Volume per atom, density of states near the Fermi level and Fermi velocity of crystals of three elements

Below, 7 crystals of three elements are listed together with their volume per atom, density of states near the Fermi level and Fermi velocity. All values were obtained from calculations with LDA in VASP.

```
crystal	volume per atom (Å³)	DOS within 0.2 eV of the Fermi level (states/eV per atom)	mean Fermi velocity (×10⁵ m/s)
NbVN2 (P-6m2)	9.396	0.31	3.3
MnNi2Cu (Cmmm)	10.539	1.10	2.6
InNi2Au (F-43m)	14.060	0.59	5.8
Cu2AgSb (F-43m)	15.684	0.33	6.4
PtTeSe (P3m1)	21.442	0.34	5.5
AgAuSn2 (P-3m1)	21.885	0.35	10.9
SiGePb2 (R3m)	26.791	0.52	8.0
```

A larger volume per atom is in general accompanied by a higher Fermi velocity. The tendency is not followed by MnNi2Cu and NbVN2. Although the volume per atom of MnNi2Cu is larger (10.539 Å³ against 9.396 Å³), its Fermi velocity is lower than that of NbVN2 (2.6 ×10⁵ m/s against 3.3 ×10⁵ m/s). The volume per atom ranges from 9.396 Å³ for NbVN2 to 26.791 Å³ for SiGePb2.